This table lists the maximum atomic spin moment, change in volume per atom, gap between filled and empty levels and distance to the site's neighbours of 6 copper-doped crystals. We calculate all values with r2SCAN+D3(BJ) in the unnamed plane-wave code.

```json
[
  {"crystal": "CdS", "crystal structure": "wurtzite", "defect": "Cu-doped, cell of 36 atoms", "max. spin moment of an atom (μB)": 0.37, "change in volume (%)": -1.97, "gap between filled and empty levels (eV)": 0.000, "mean distance to neighbours (Å)": 2.307},
  {"crystal": "CdCl2", "crystal structure": "P-4m2", "defect": "Cu-doped, cell of 24 atoms", "max. spin moment of an atom (μB)": 0.59, "change in volume (%)": -2.50, "gap between filled and empty levels (eV)": 0.800, "mean distance to neighbours (Å)": 2.247},
  {"crystal": "HgO", "crystal structure": "Pnma", "defect": "Cu-doped, cell of 32 atoms", "max. spin moment of an atom (μB)": 0.61, "change in volume (%)": -2.74, "gap between filled and empty levels (eV)": 1.019, "mean distance to neighbours (Å)": 1.890},
  {"crystal": "SiC", "crystal structure": "wurtzite", "defect": "Cu-doped, cell of 72 atoms", "max. spin moment of an atom (μB)": 0.62, "change in volume (%)": 0.44, "gap between filled and empty levels (eV)": 0.000, "mean distance to neighbours (Å)": 1.995},
  {"crystal": "Mg4CdO5", "crystal structure": "I4/m", "defect": "Cu-doped, cell of 40 atoms", "max. spin moment of an atom (μB)": 0.66, "change in volume (%)": -2.12, "gap between filled and empty levels (eV)": 1.082, "mean distance to neighbours (Å)": 2.144},
  {"crystal": "MgGeO3", "crystal structure": "R-3", "defect": "Cu-doped, cell of 40 atoms", "max. spin moment of an atom (μB)": 0.69, "change in volume (%)": 0.11, "gap between filled and empty levels (eV)": 0.000, "mean distance to neighbours (Å)": 2.106}
]
```

At 0.44 %, the change in volume per atom of Cu-doped SiC is the largest in the table. Cu-doped HgO sits at the other end with −2.74 %. In most cases, a crystal whose change in volume per atom is larger has a smaller gap between filled and empty levels.

Cu-doped Mg4CdO5 breaks the pattern relative to Cu-doped CdCl2. Its change in volume per atom is larger (−2.12 % against −2.50 %), while its gap between filled and empty levels is larger (1.082 eV against 0.800 eV). For the 3 crystals that contain cadmium, the change in volume per atom averages −2.20 %, compared with −0.73 % for the rest.